### Films with (010) faces: minimum direct gap and ionisation energy

Calculated values of the minimum direct gap and ionisation energy are reported here for 11 films with (010) faces. All calculations used HSE06@PBE as implemented in GPAW. The geometries were not optimised in these runs but taken from relaxations performed with r2SCAN.

```
crystal         crystal structure             film  minimum direct gap (eV)  ionisation energy (eV)
Ag2S(010)                    Cmcm            6.9 Å                     2.98                     6.8
AlBN2(010)                     Cm            5.3 Å                     3.36                     5.9
Ta2O5(010)                   Cmmm            6.5 Å                     4.81                     6.8
AlIn2As2P(010)               Imm2           12.5 Å                     1.67                     5.3
Si3Ge(010)                 Pmc2_1  6.7 Å, H-capped                     1.74                     5.0
AlGa3As3P(010)                 Cm            4.0 Å                     2.61                     5.8
ZnCdSe2(010)               Pmc2_1           14.4 Å                     2.09                     6.2
Al2GaAs3(010)                Imm2           18.3 Å                     2.22                     5.5
Cd3Se2S(010)               Cmc2_1           11.0 Å                     2.04                     6.4
Zn2BeTeS2(010)               Imm2            7.8 Å                     2.48                     5.4
SnSiO4(010)                  Cmmm            6.4 Å                     3.50                     8.8
```

A higher ionisation energy is, for the most part, accompanied by a larger minimum direct gap. The tendency does not hold for Cd3Se2S(010) compared with AlGa3As3P(010). Although the ionisation energy of Cd3Se2S(010) is higher, 6.4 eV as opposed to 5.8 eV, its minimum direct gap of 2.04 eV is smaller than the 2.61 eV of AlGa3As3P(010). The ionisation energy ranges from 5.0 eV for Si3Ge(010) to 8.8 eV for SnSiO4(010).